Each row is one of 12 crystals of space group C2/m. The columns hold the Debye temperature, volume per atom and longitudinal speed of sound. We calculated them in UPET 0.3.1 with PET-OMat-S.

```
crystal     elastic Debye temperature (K)  volume per atom (Å³)  longitudinal speed of sound (km/s)
YSc5N6                             797.81                 12.09                               9.050
ScAl2Ga2N5                         778.47                  9.62                               8.624
Ti5MoN6                            755.96                  9.69                               8.744
ZrHf2MoC4                          597.66                 12.00                               6.892
Li3Co2NiO6                         589.03                  8.36                               6.510
TiTaWC3                            586.32                 10.63                               6.794
Zr2Hf2CN3                          544.12                 12.13                               6.527
TaIr5                              391.02                 14.99                               5.113
NbAs2                              387.72                 18.59                               5.306
W5Mo2                              379.08                 16.06                               5.309
Fe3CoPt4                           337.10                 13.87                               4.521
Pb4Te2SeS                          177.26                 31.85                               3.049
```

In most cases a higher Debye temperature goes with a higher longitudinal speed of sound. Take TaIr5 and W5Mo2. The Debye temperature of TaIr5 is higher, 391.02 K against 379.08 K. But its longitudinal speed of sound is lower, 5.113 km/s against 5.309 km/s. The highest Debye temperature belongs to YSc5N6 (797.81 K). The lowest Debye temperature belongs to Pb4Te2SeS (177.26 K).